The values in this table were calculated, not taken from elsewhere: lattice parameter a and bulk modulus for 10 crystals with the rock-salt structure, from PBE+D4 runs in CP2K.

| crystal | a (Å) | bulk modulus (GPa) |
|---|---|---|
| InN | 4.69 | 168 |
| LaN | 5.29 | 127 |
| GaP | 5.10 | 98 |
| InP | 5.48 | 83 |
| LaP | 6.01 | 78 |
| LaAs | 6.15 | 70 |
| CdSe | 5.69 | 67 |
| LaSb | 6.48 | 57 |
| LaBi | 6.60 | 53 |
| MgTe | 5.94 | 49 |

In terms of lattice parameter a, LaBi was at the top with 6.60 Å and InN at the bottom with 4.69 Å. There was a general tendency for a higher bulk modulus to go with a smaller lattice parameter a. This did not hold for LaP compared with CdSe. With a higher bulk modulus of 78 GPa against 67 GPa, LaP still had a larger lattice parameter a, 6.01 Å against 5.69 Å. With only one element replaced by the next one down its group, the lattice parameter a went up each time (LaN 5.29 Å, LaP 6.01 Å, LaAs 6.15 Å, LaSb 6.48 Å, LaBi 6.60 Å). Averaged over the 5 crystals that contain lanthanum, the lattice parameter a was 6.11 Å. For the others the mean was 5.38 Å.